All 10 films with (001) faces in the table were run with PBE in Quantum ESPRESSO, and the columns give minimum direct gap and ionisation energy.

```
crystal,crystal structure,film,minimum direct gap (eV),ionisation energy (eV)
NaBr(001),rock salt,6.0 Å,4.282,6.5
RbH(001),rock salt,9.0 Å,3.030,3.5
ScTaO4(001),P2/c,7.7 Å,3.011,6.5
Si2SO3(001),–,"7 Å, S at the surface",2.888,7.1
NbInO4(001),P2/c,5.2 Å,2.721,6.9
SrO(001),rock salt,10.4 Å,2.390,3.6
Ge5S2O8(001),–,"9 Å, S at the surface",1.490,6.9
Ga2O3(001),C2/m,5.7 Å,1.316,6.8
KNa2AuO2(001),Pnnm,7.9 Å,1.163,3.0
Cd2P3Cl(001),C2/c,11.3 Å,0.317,5.1
```

Comparing ionisation energy with minimum direct gap across the table, I don't see a clear pattern. Of all entries, NaBr(001) shows the largest minimum direct gap, 4.282 eV, and Cd2P3Cl(001) the smallest, 0.317 eV.